This table covers 6 crystals of three elements. Listed are band gap, formation energy and effective electron mass, calculated at the PBEsol level with VASP.

| crystal | structure | band gap (eV) | formation energy (eV/atom) | electron mass (mₑ) |
|---|---|---|---|---|
| Sr3As2O8 | R-3m | 3.953 | -2.37 | 0.40 |
| SrTiO3 | R3m | 1.908 | -3.28 | 0.61 |
| Y2AlN3 | R3 | 2.462 | -1.47 | 0.31 |
| AlIn2As3 | C222 | 0.328 | -0.27 | 0.03 |
| Mg2HgTe3 | I-4m2 | 1.018 | -0.59 | 0.11 |
| HfAl2O5 | Cmcm | 4.999 | -3.26 | 0.42 |

Crystals with a larger effective electron mass mostly have a larger band gap as well. An exception: SrTiO3 has an effective electron mass of 0.61 mₑ against 0.40 mₑ for Sr3As2O8, so the larger value, but a band gap of 1.908 eV against 3.953 eV, which is smaller. Calculations with PBEsol usually give band gaps below the measured ones.